Notes on band gaps of crystals of space group Pm

This table holds the band gaps of 11 crystals of space group Pm, calculated with HSE06@PBE in GPAW 26.7.0. The geometries come from an earlier relaxation with rVV10. Mean atomic mass is taken from the formula and is not an output of the runs.

<table>
<tr><th>crystal</th><th>mean atomic mass (u)</th><th>band gap (eV)</th></tr>
<tr><td>BiSbAs2O8</td><td>50.71</td><td>4.368</td></tr>
<tr><td>Ge2SnPbS4</td><td>74.93</td><td>1.614</td></tr>
<tr><td>Ge7SnSe7S</td><td>75.75</td><td>1.206</td></tr>
<tr><td>Ge4TeSe2S</td><td>76.02</td><td>1.202</td></tr>
<tr><td>Ge2SnPbSe2S2</td><td>86.65</td><td>1.323</td></tr>
<tr><td>Ge4Te3S</td><td>88.17</td><td>0.594</td></tr>
<tr><td>Ge6Sn2Te3Se5</td><td>90.68</td><td>0.888</td></tr>
<tr><td>Sn4TeSeSO</td><td>91.18</td><td>0.467</td></tr>
<tr><td>Sn4TeSeS2</td><td>93.19</td><td>0.796</td></tr>
<tr><td>Pt2Sn2Se5S3</td><td>93.22</td><td>0.862</td></tr>
<tr><td>Ge2Pb2TeSe2S</td><td>109.66</td><td>0.809</td></tr>
</table>

Of all entries, BiSbAs2O8 comes out with the largest band gap (4.368 eV). The smallest band gap is that of Sn4TeSeSO, at 0.467 eV. Sorting by mean atomic mass roughly reverses the order by band gap, since higher mean atomic masses tend to come with smaller band gaps.

Pt2Sn2Se5S3 and Ge4Te3S go against this. Pt2Sn2Se5S3 has the higher mean atomic mass of the two, 93.22 u compared with 88.17 u, but its band gap, 0.862 eV, is larger than the 0.594 eV of Ge4Te3S. Ge2Pb2TeSe2S and Sn4TeSeSO also go against the trend: Ge2Pb2TeSe2S has the higher mean atomic mass (109.66 u against 91.18 u), yet its band gap is larger, 0.809 eV against 0.467 eV for Sn4TeSeSO. Mean band gap: 0.944 eV for the 8 crystals that contain selenium, 2.192 eV for the others.